This table contains band gap and formation energy of 12 crystals that contain sodium, computed at the PBEsol level with Quantum ESPRESSO 7.5.

```
crystal	structure	band gap (eV)	formation energy (eV/atom)
NaLi3Br4	Pm-3m	4.611	-1.6543
KNaTaNbO6	R3	4.110	-2.6297
Na5Li3HfO6	R3	3.145	-1.9443
NaAgIBr	R3m	1.829	-0.9338
NaZnHBr2	Pmmm	1.516	-0.8290
NaAuH2S2	Pm	1.038	-0.3317
NaTiAgO3	C2/c	0.947	-1.9183
Na2SnAs2S6	P-3	0.898	-0.5650
K3Na3Cu6As4	Cm	0.706	-0.2376
Na2SnPbI6	P4/mmm	0.506	-0.8322
NaIn2CuTe2Se2	C2	0.244	-0.4369
NaGaTeSe	P4mm	0.000	-0.3505
```

NaLi3Br4 shows the largest band gap of the table and NaGaTeSe the smallest. Crystals with a higher formation energy mostly have a smaller band gap. Not all crystals follow this pattern. For NaAuH2S2, the formation energy is -0.3317 eV/atom and thus higher than the -0.8322 eV/atom of Na2SnPbI6, while the band gap of NaAuH2S2 (1.038 eV) is larger than that of Na2SnPbI6 (0.506 eV).